Here we have 14 crystals of space group P-4m2. For each one the table gives the elastic constant C13 and density. These are calculated values, from MACE-MPA-0 runs in MACE 0.3.16.

```
crystal        C13 (GPa)  density (g/cm³)
FePd3Pt4          185.39           15.834
MnFeNi3Pt3        165.82           13.571
Fe2Co3Ni3         151.54            8.570
Ti2MnAl2FePt2     149.50            9.769
Ga2Fe3Mo3C2       146.03            8.316
Co3Cu3Sb2         113.42            9.369
V3Mn3Ga2N2         96.20            6.736
AlBP2              64.90            2.626
Zr2GaBiTe2         50.20            8.277
InAuSb2            39.55            7.005
In2SbAs            38.11            5.390
TlCuSe2            36.95            6.634
Mg4Te3Se           33.26            3.593
MgZn2HgTe4         31.86            5.489
```

There is a trend here. As the density goes up, the elastic constant C13 tends to go up too. Expect some exceptions. Not every pair follows the trend. For TlCuSe2 the density is 6.634 g/cm³ and the elastic constant C13 is 36.95 GPa. For AlBP2 they are 2.626 g/cm³ and 64.90 GPa. So TlCuSe2 has the higher density, but its elastic constant C13 is lower. Which crystal has the highest density? It is FePd3Pt4, at 15.834 g/cm³. The lowest belongs to AlBP2, at 2.626 g/cm³. Compare Ga2Fe3Mo3C2 and Zr2GaBiTe2. Their density is nearly the same: 8.316 g/cm³ and 8.277 g/cm³. Their elastic constant C13 is clearly not: 146.03 GPa and 50.20 GPa.